# Crystals that contain gallium: minimum direct gaps

The following table collects minimum direct gaps for 8 crystals that contain gallium. These are calculated values, obtained with G0W0@PBEsol using VASP. The crystal structures were relaxed beforehand with PBE, a different method from the one used for these values. The column with the mean atomic mass is not calculated. Its values follow from the formula of each crystal.

| crystal | structure | minimum direct gap (eV) | mean atomic mass (u) |
|---|---|---|---|
| GaAlN2 | Pmn2_1 | 4.12 | 31.18 |
| Al2GaInO6 | Cm | 4.05 | 33.45 |
| Ga3AlN4 | P3m1 | 3.35 | 36.52 |
| ScGaN2 | P3m1 | 3.03 | 35.67 |
| GaAlN2 | P-6m2 | 2.90 | 31.18 |
| Ga2AsP | Cm | 1.59 | 61.34 |
| Ga3As2P | I-4m2 | 1.33 | 65.00 |
| GaIn3S6 | R3 | 0.89 | 60.65 |

The minimum direct gap of GaAlN2 (Pmn2_1), 4.12 eV, is the largest in the table, while that of GaIn3S6, 0.89 eV, is the smallest. Crystals with a larger minimum direct gap tend to have a lower mean atomic mass. Ga3AlN4 and GaAlN2 (P-6m2) are one example that goes against this tendency. Ga3AlN4 has the larger minimum direct gap (3.35 eV against 2.90 eV), but its mean atomic mass is higher: 36.52 u against 31.18 u. If we take the 4 crystals that contain aluminium, their mean minimum direct gap is 3.60 eV. For the remaining crystals it is 1.71 eV.